For 14 crystals that contain strontium we list here the band gaps, which were obtained from calculations with GLLB-SC, carried out in GPAW. It should be said that the structures were not relaxed in these calculations but had been relaxed beforehand with PBEsol. The column of mean atomic masses is derived from the formulae and does not depend on the calculations.

\begin{tabular}{lrr}
\hline
crystal & mean atomic mass (u) & band gap (eV) \\
\hline
SrLi2Nb2O7 (I4/mmm) & 33.28 & 3.8 \\
Sr2ZnMoO6 (Fm-3m) & 43.26 & 3.8 \\
Sr3MgO4 (Pm-3m) & 43.90 & 5.5 \\
SrClF (P6\_3/mmc) & 47.36 & 10.0 \\
Sr2H2BrCl (P4mm) & 48.77 & 7.0 \\
Sr2HfTiO6 (P4/mmm) & 49.76 & 4.8 \\
BaSrZr2O6 (Pmm2) & 50.34 & 6.3 \\
Sr2HfSnO6 (I4/m) & 56.84 & 7.2 \\
Sr3Hf2SnO9 (P-3m1) & 58.84 & 7.5 \\
BaSrZrHfO6 (Pmmm) & 59.07 & 6.5 \\
Sr2SeS (P4/mmm) & 71.57 & 4.5 \\
SrIF (P6\_3/mmc) & 77.84 & 6.4 \\
BaSrIN (R3m) & 91.46 & 3.5 \\
BaSrAsI (R3m) & 106.69 & 2.9 \\
\hline
\end{tabular}

In this table the band gap does not follow the mean atomic mass in any evident manner. The largest band gap in the table belongs to SrClF and the smallest to BaSrAsI, the two values being 10.0 eV and 2.9 eV. A mean band gap of 4.3 eV is found for the 3 crystals that contain iodine, and of 6.1 eV for the rest. The calculations leave open whether all of the crystals considered can be made, and a number of them exist only on paper.